## Formation energy and volume per atom, crystals that contain indium

14 crystals that contain indium. Columns: formation energy and volume per atom. Values calculated with PW91, run in VASP.

<table>
<tr><th>crystal</th><th>formation energy (eV/atom)</th><th>volume per atom (Å³)</th></tr>
<tr><td>GaInP2 (P4/mmm)</td><td>0.20</td><td>20.78</td></tr>
<tr><td>Al3In2Bi5 (R3m)</td><td>0.05</td><td>36.18</td></tr>
<tr><td>InNiSi (I4mm)</td><td>0.04</td><td>16.60</td></tr>
<tr><td>Nb3In (Pm-3n)</td><td>0.02</td><td>18.88</td></tr>
<tr><td>Nb6AlIn (Pm-3)</td><td>−0.08</td><td>18.20</td></tr>
<tr><td>In7Au4Sn (P-43m)</td><td>−0.24</td><td>25.08</td></tr>
<tr><td>In2AsP (Cm)</td><td>−0.24</td><td>27.97</td></tr>
<tr><td>GaInAsP (R3m)</td><td>−0.26</td><td>25.11</td></tr>
<tr><td>AlInAsP (Pmm2)</td><td>−0.40</td><td>24.82</td></tr>
<tr><td>LiInTe2 (P3m1)</td><td>−0.58</td><td>33.94</td></tr>
<tr><td>KIn2AgSe4 (I-4)</td><td>−0.62</td><td>32.13</td></tr>
<tr><td>ScInN2 (P4/mmm)</td><td>−0.77</td><td>12.33</td></tr>
<tr><td>ScInSe3 (P6_3/mmc)</td><td>−0.98</td><td>27.41</td></tr>
<tr><td>ScInO3 (P6_3/mmc)</td><td>−2.58</td><td>13.20</td></tr>
</table>

Checked volume per atom against formation energy: no clear connection in these data. The highest formation energy belongs to GaInP2 (0.20 eV/atom) and the lowest to ScInO3 (−2.58 eV/atom).